# Crystals that contain platinum and their calculated formation energy and density

The following table reports calculated values of the formation energy and density for 9 crystals that contain platinum, obtained at the SG4 level in VASP. Only the mean atomic mass is independent of the calculations, being determined by the formula alone.

```
crystal   structure  formation energy (eV/atom)  mean atomic mass (u)  density (g/cm³)
Al6Pt5Ru       C2/m                      −0.917                 103.2           12.185
Al6PtRu5       C2/m                      −0.736                  71.9            9.004
AlInPt6      P4/mmm                      −0.539                 164.0           17.942
Al5Pt        I4/mcm                      −0.417                  55.0            5.486
Pt3SnTe8      P-3m1                      −0.357                 143.7            9.513
Pt2B           Pnnm                      −0.244                 133.7           17.306
PtSn3Te8      P-3m1                      −0.224                 131.0            7.770
HfAu7Pt        Imm2                      −0.222                 194.7           19.015
CuPt7         Fm-3m                      −0.076                 178.6           20.378
```

Taken together, the entries show the mean atomic mass growing with the formation energy in most cases, so that a higher formation energy mostly goes with a higher mean atomic mass. One departure from the trend concerns PtSn3Te8 and AlInPt6. Although the formation energy of PtSn3Te8 is higher, at −0.224 eV/atom compared with −0.539 eV/atom, its mean atomic mass is lower, 131.0 u against 164.0 u. PtSn3Te8 and HfAu7Pt have nearly the same formation energy, −0.224 eV/atom and −0.222 eV/atom, but clearly different mean atomic masses, 131.0 u and 194.7 u. At one end of the range of formation energies stands CuPt7 with −0.076 eV/atom, at the other Al6Pt5Ru with −0.917 eV/atom. The 4 crystals that contain aluminium have a mean formation energy of −0.652 eV/atom, compared with −0.225 eV/atom for the remainder.